# Shear modulus and elastic constant C13 for a set of crystals that contain indium

The table below lists the shear modulus and elastic constant C13 of 7 crystals that contain indium, calculated with PET-MAD-S 1.6 in UPET.

| crystal | shear modulus (GPa) | C13 (GPa) |
|---|---|---|
| Ga2InBi3 (P3m1) | 22 | 19.87 |
| In5Sb2As2P (R3m) | 23 | 30.52 |
| GaIn6As5N2 (R3m) | 29 | 41.97 |
| AlGa2In3As6 (P3m1) | 32 | 30.07 |
| AlIn2P3 (I-4m2) | 36 | 53.64 |
| InCuO2 (R-3m) | 36 | 109.69 |
| Sc2InN3 (P4/mmm) | 134 | 116.01 |

Of the crystals in the table, Sc2InN3 has the highest shear modulus (134 GPa) and Ga2InBi3 the lowest (22 GPa). On the whole, the elastic constant C13 is higher where the shear modulus is higher. AlGa2In3As6 departs from this tendency: its shear modulus is higher than that of In5Sb2As2P (32 GPa against 23 GPa), yet its elastic constant C13 is lower (30.07 GPa against 30.52 GPa).